## Results for crystals of space group Cm: mean nearest-neighbour distance and minimum direct gap

The following table summarises mean nearest-neighbour distance and minimum direct gap for 11 crystals of space group Cm. The values were computed in VASP at the PBEsol level.

| crystal | mean nearest-neighbour distance (Å) | minimum direct gap (eV) |
|---|---|---|
| Si7Ge9 | 2.393 | 0.414 |
| AlB4P5 | 2.003 | 0.513 |
| ZnCd3Se4 | 2.541 | 0.590 |
| Ta3VO10 | 1.846 | 0.806 |
| Al2InSbP2 | 2.441 | 0.999 |
| Zn2Cd2SeS3 | 2.403 | 1.214 |
| MgZn3O4 | 1.969 | 1.233 |
| Hf2SiGe3N8 | 1.935 | 1.249 |
| Mg5HgTe6 | 2.790 | 1.574 |
| Al3Ga2P5 | 2.361 | 1.929 |
| LaY2Al3O9 | 1.903 | 2.307 |

The minimum direct gap is largest for LaY2Al3O9, with 2.307 eV, and smallest for Si7Ge9, with 0.414 eV. No clear relation between the minimum direct gap and the mean nearest-neighbour distance is found in this table.